Below you will find 16 point defects in crystals that contain tin. Their change in volume per atom, distance to the site's neighbours and density of states near the Fermi level were calculated with PBE, and VASP was the program used.

```
crystal	crystal structure	defect	change in volume (%)	mean distance to neighbours (Å)	DOS within 0.4 eV of the Fermi level (states/eV per atom)
SnGeSiC	P3m1	11.1% N	0.424	1.84	0.130
Si3GeSnC3	Cm	16.7% P	-0.135	1.87	0.141
Si2Ge2Sn	R3m	8.33% Ga	-0.210	2.47	0.101
SiSn	R3m	6.25% P	0.121	2.65	0.191
Ni2AgSn	Heusler	Li-doped, cell of 32 atoms	0.517	2.71	0.563
Si2Ge5Sn	R3m	25% Sb	4.510	2.79	0.219
AgSnSe2	R-3m	S-doped, cell of 28 atoms	-0.795	2.80	0.282
NiCuAgSn	Pmm2	12.5% In	-0.067	2.83	0.427
CuAu2Sn3	P-3m1	16.7% Sb	0.505	2.85	0.390
CuAg2Sn	Pmm2	12.5% Ga	-1.375	2.86	0.277
AuSn2	Pbca	Sb-doped, cell of 24 atoms	-0.032	2.87	0.387
MgCu4Sn	F-43m	Ti-doped, cell of 24 atoms	-0.720	2.95	0.312
LiAg2Sn	Heusler	Cd-doped, cell of 32 atoms	1.010	2.97	0.251
Ti2SnC	P6_3/mmc	Ga-doped, cell of 32 atoms	-1.075	3.05	0.456
Sn	Cmce	3.12% Pb	0.189	3.41	0.535
Rb4Au7Sn2	R-3m	K-doped, cell of 26 atoms	-0.344	3.92	0.265
```

Looking down the column, Si2Ge5Sn with 25% Sb has the largest change in volume per atom in the table (4.510 %), while CuAg2Sn with 12.5% Ga has the smallest (−1.375 %). It is worth checking whether distance to the site's neighbours and change in volume per atom are related. For these crystals, no clear link can be seen. Splitting the table into two groups helps. Those that contain germanium, 4 crystals in all, average 1.147 % in change in volume per atom, compared with −0.172 % for the rest.